The table below lists the maximum shift of a host atom, defect formation energy and maximum gap near the Fermi level of 6 point defects in crystals that contain gold, all calculated with r2SCAN in the unnamed code.

| crystal | crystal structure | defect | max. shift of a host atom (Å) | defect formation energy (eV) | max. gap near the Fermi level (eV) |
|---|---|---|---|---|---|
| RbAuIBr2 | P-1 | Au-on-I antisite, cell of 30 atoms | 0.954 | 1.535 | 0.88 |
| Au2SnS3 | Cc | S vacancy (site 1 of 3), cell of 35 atoms | 0.602 | 1.310 | 1.13 |
| KAuS | Cmcm | Au interstitial, cell of 25 atoms | 0.599 | 2.504 | 1.41 |
| AgAuO | Cmme | O vacancy, cell of 23 atoms | 0.484 | 0.767 | 1.14 |
| Al2CuAuO4 | P-6m2 | O vacancy (next to 3 Al and 1 Cu), cell of 31 atoms | 0.338 | 6.045 | 1.37 |
| InAu7O4 | C2/m | Au vacancy (site 4 of 4), cell of 35 atoms | 0.115 | −0.218 | 0.59 |

On the whole, the defect formation energy is higher where the maximum gap near the Fermi level is larger, although this is a tendency and not a strict rule. The O vacancy in AgAuO and the Au-on-I antisite in RbAuIBr2 go against the tendency. Although the maximum gap near the Fermi level of the O vacancy in AgAuO is larger (1.14 eV versus 0.88 eV), its defect formation energy is lower than that of the Au-on-I antisite in RbAuIBr2 (0.767 eV versus 1.535 eV). The maximum gap near the Fermi level is largest for the Au interstitial in KAuS, at 1.41 eV, and smallest for the Au vacancy in InAu7O4, at 0.59 eV.